# Table of lattice parameter b, lattice parameter c and band gap for crystals of space group P2/c that contain oxygen

I calculated the lattice parameter b, lattice parameter c and band gap of 11 crystals of space group P2/c that contain oxygen with WC, using SIESTA, and collect the results in the table below.

| crystal | b (Å) | c (Å) | band gap (eV) |
|---|---|---|---|
| YNbO4 | 5.401 | 5.29 | 3.25 |
| GeSnO4 | 5.555 | 5.05 | 1.00 |
| LuTaO4 | 5.350 | 5.23 | 3.90 |
| MnWO4 | 5.718 | 4.99 | 0.54 |
| NbAlO4 | 5.454 | 4.88 | 3.11 |
| FeWO4 | 5.670 | 4.94 | 0.00 |
| NiWO4 | 5.643 | 4.91 | 0.38 |
| LaNbO4 | 5.674 | 5.47 | 3.23 |
| ZnWO4 | 5.718 | 4.93 | 2.81 |
| ScNbO4 | 5.667 | 5.09 | 3.38 |
| LaTaO4 | 5.676 | 5.46 | 3.81 |

The calculated lattice parameter c is smallest for NbAlO4, with 4.88 Å, and largest for LaNbO4, with 5.47 Å. The lattice parameter c and the band gap broadly go together in this table. A larger lattice parameter c usually comes with a larger band gap. The trend breaks down for MnWO4 relative to NbAlO4. Its lattice parameter c is larger, at 4.99 Å against 4.88 Å, but its band gap is smaller, at 0.54 eV against 3.11 eV. I find a mean lattice parameter c of 4.94 Å for the 4 crystals that contain tungsten, and of 5.21 Å for the rest. The crystals NiWO4 and ZnWO4 have nearly the same lattice parameter c, 4.91 Å and 4.93 Å, yet their band gaps differ clearly, 0.38 eV against 2.81 eV. Along ScNbO4 5.09 Å, YNbO4 5.29 Å, LaNbO4 5.47 Å, where one element descends its group, each step brings a rise in the lattice parameter c.